# Computed maximum zone-centre phonon frequency without LO shift and electron mean free path at 300 K of crystals of three elements

The following table covers 10 crystals of three elements. It shows their calculated maximum zone-centre phonon frequency without LO shift and electron mean free path at 300 K, obtained with PBEsol in the unnamed code.

```json
[
  {"crystal": "LaRuC (P4/nmm)", "max. phonon at Γ, no LO shift (cm⁻¹)": 488.91, "electron mean free path at 300 K (nm)": 2.01},
  {"crystal": "ZrMo3N4 (P-6m2)", "max. phonon at Γ, no LO shift (cm⁻¹)": 660.62, "electron mean free path at 300 K (nm)": 3.24},
  {"crystal": "LiAgGe (P6_3/mmc)", "max. phonon at Γ, no LO shift (cm⁻¹)": 359.76, "electron mean free path at 300 K (nm)": 5.99},
  {"crystal": "InAgAu2 (I-4m2)", "max. phonon at Γ, no LO shift (cm⁻¹)": 145.75, "electron mean free path at 300 K (nm)": 13.31},
  {"crystal": "AlCu6Rh (P-6m2)", "max. phonon at Γ, no LO shift (cm⁻¹)": 290.23, "electron mean free path at 300 K (nm)": 15.29},
  {"crystal": "ZrNi2Sn (P6_3/mmc)", "max. phonon at Γ, no LO shift (cm⁻¹)": 238.86, "electron mean free path at 300 K (nm)": 5.64},
  {"crystal": "Ti2AlB (P6_3/mmc)", "max. phonon at Γ, no LO shift (cm⁻¹)": 615.79, "electron mean free path at 300 K (nm)": 3.80},
  {"crystal": "TaW5Mo2 (I4/mmm)", "max. phonon at Γ, no LO shift (cm⁻¹)": 261.62, "electron mean free path at 300 K (nm)": 21.39},
  {"crystal": "V2W3C5 (P-6m2)", "max. phonon at Γ, no LO shift (cm⁻¹)": 745.84, "electron mean free path at 300 K (nm)": 3.41},
  {"crystal": "HfNiSi4 (R-3m)", "max. phonon at Γ, no LO shift (cm⁻¹)": 415.77, "electron mean free path at 300 K (nm)": 6.62}
]
```

The maximum zone-centre phonon frequency without LO shift is highest for V2W3C5 (745.84 cm⁻¹) and lowest for InAgAu2 (145.75 cm⁻¹). For most crystals here, the electron mean free path at 300 K and the maximum zone-centre phonon frequency without LO shift change in opposite directions. A longer electron mean free path at 300 K usually comes with a lower maximum zone-centre phonon frequency without LO shift. The tendency does not hold everywhere. Take AlCu6Rh and ZrNi2Sn. The electron mean free path at 300 K of AlCu6Rh is 15.29 nm and that of ZrNi2Sn is 5.64 nm, so AlCu6Rh has the longer electron mean free path at 300 K. Even so, the maximum zone-centre phonon frequency without LO shift of AlCu6Rh is higher than that of ZrNi2Sn, 290.23 cm⁻¹ compared with 238.86 cm⁻¹.